The following table gives calculated values for 9 point defects in crystals that contain phosphorus: the maximum gap near the Fermi level and distance to the site's neighbours, obtained with PBEsol in VASP 6.6.1.

<table>
<tr><th>crystal</th><th>crystal structure</th><th>defect</th><th>max. gap near the Fermi level (eV)</th><th>mean distance to neighbours (Å)</th></tr>
<tr><td>CdP2</td><td>I4_122</td><td>In-doped, cell of 24 atoms</td><td>0.3</td><td>2.66</td></tr>
<tr><td>AlGa4InP6</td><td>P3m1</td><td>Ti-doped, cell of 36 atoms</td><td>0.5</td><td>2.40</td></tr>
<tr><td>Al5GaSb2P4</td><td>Cm</td><td>S-doped, cell of 24 atoms</td><td>0.6</td><td>2.48</td></tr>
<tr><td>CaZn2P2</td><td>P-3m1</td><td>Te-doped, cell of 30 atoms</td><td>0.7</td><td>2.76</td></tr>
<tr><td>BeCdGe2P4</td><td>I-4</td><td>Pb-doped, cell of 40 atoms</td><td>0.7</td><td>2.60</td></tr>
<tr><td>Ga2InP3</td><td>I-4m2</td><td>6.67% Si</td><td>1.0</td><td>2.46</td></tr>
<tr><td>Al2InP3</td><td>P3m1</td><td>Mg-doped, cell of 24 atoms</td><td>1.1</td><td>2.48</td></tr>
<tr><td>GaAlP2</td><td>R3m</td><td>Te-doped, cell of 28 atoms</td><td>1.4</td><td>2.66</td></tr>
<tr><td>MoPO5</td><td>P4/n</td><td>Si-doped, cell of 28 atoms</td><td>2.2</td><td>1.62</td></tr>
</table>

In this table, the distance to the site's neighbours and the maximum gap near the Fermi level show no clear relation to each other.